Table of change in volume per atom, distance to the site's neighbours and substitution energy for silicon-doped crystals that contain nitrogen

The change in volume per atom, distance to the site's neighbours and substitution energy of 7 silicon-doped crystals that contain nitrogen were obtained from SevenNet-l3i5 calculations run in SevenNet, and the results are tabulated here.

| crystal | crystal structure | defect | change in volume (%) | mean distance to neighbours (Å) | substitution energy (eV) |
|---|---|---|---|---|---|
| BN | wurtzite | Si-doped, cell of 36 atoms | 3.3 | 1.875 | 7.87 |
| TiN | rock salt | Si-doped, cell of 54 atoms | -0.6 | 1.948 | 3.48 |
| Al2PN | P3m1 | Si-doped, cell of 36 atoms | 4.4 | 2.442 | 3.13 |
| AlIn5N6 | P3m1 | Si-doped, cell of 36 atoms | 3.2 | 2.450 | 2.85 |
| Al5GaN6 | R3 | Si-doped, cell of 48 atoms | -0.4 | 1.785 | 0.90 |
| AlBN2 | P-4m2 | Si-doped, cell of 32 atoms | -0.7 | 1.759 | 0.46 |
| AlGa5PN5 | R3 | Si-doped, cell of 24 atoms | -0.8 | 1.885 | -0.39 |

The substitution energy tended to follow the change in volume per atom. Crystals whose change in volume per atom was larger generally showed a higher substitution energy. One counterexample was Si-doped AlIn5N6, whose change in volume per atom of 3.2 % was larger than that of Si-doped TiN, at -0.6 %. Its substitution energy, 2.85 eV, was nevertheless lower than the 3.48 eV found for Si-doped TiN. No crystal in the table had a change in volume per atom above that of Si-doped Al2PN, which was 4.4 %, or below that of Si-doped AlGa5PN5, which was -0.8 %.